Calculated change in volume per atom, maximum atomic spin moment and distance to the site's neighbours of beryllium-doped crystals

The table below lists the change in volume per atom, maximum atomic spin moment and distance to the site's neighbours of 6 beryllium-doped crystals, as calculated with r2SCAN in the unnamed code.

```
crystal  crystal structure                      defect  change in volume (%)  max. spin moment of an atom (μB)  mean distance to neighbours (Å)
SiO2                P3_221  Be-doped, cell of 27 atoms                 2.437                              0.40                           1.5869
LiO               P6_3/mmc  Be-doped, cell of 32 atoms                 1.689                              0.41                           1.8909
B                     R-3m  Be-doped, cell of 48 atoms                 0.886                              0.25                           1.8412
GaBO3                 R-3c  Be-doped, cell of 40 atoms                 0.753                              0.15                           1.5174
Co                     fcc  Be-doped, cell of 27 atoms                −0.965                              1.89                           2.4721
Ga2O3                 C2/m  Be-doped, cell of 40 atoms                −1.666                              0.68                           1.6858
```

The maximum atomic spin moment and the distance to the site's neighbours are seen to rise together in most cases, so that crystals with a larger maximum atomic spin moment tend to show a larger distance to the site's neighbours. An exception to this is found in Be-doped SiO2 and Be-doped B. The maximum atomic spin moment of Be-doped SiO2 is larger (0.40 μB against 0.25 μB), yet its distance to the site's neighbours is smaller, at 1.5869 Å compared with 1.8412 Å. Of the crystals listed, Be-doped Co has the largest distance to the site's neighbours (2.4721 Å), while Be-doped GaBO3 has the smallest distance to the site's neighbours (1.5174 Å).